### Calculated band gaps of crystals that contain antimony

Below are 10 crystals that contain antimony. Their band gaps come from calculations with PBE in FLEUR. The structures used here come from an earlier relaxation with PBEsol. The column with the mean atomic mass needs no calculation. The formula is enough to find it.

```
crystal	structure	band gap (eV)	mean atomic mass (u)
CuSbTe2	R-3m	0.00	110.1
NbFeSb	half-Heusler	0.54	90.2
GaInSb2	Pmn2_1	0.00	107.0
TlNiSb2	P-4m2	0.00	126.6
Mg3SbP	P3m1	0.65	45.1
TaSb2	C2/m	0.00	141.5
Rb2TlSbCl6	Fm-3m	1.25	71.0
GaBSb2	P3m1	0.00	81.0
RbLuMg4Sb4	P2/m	0.25	84.5
CuSbSeO	R3m	0.33	70.1
```

Crystals with a larger band gap mostly have a lower mean atomic mass. This is a trend, not a strict rule. An exception is NbFeSb. Its band gap is larger than that of GaBSb2, at 0.54 eV against 0.00 eV. Its mean atomic mass is higher, though, at 90.2 u against 81.0 u.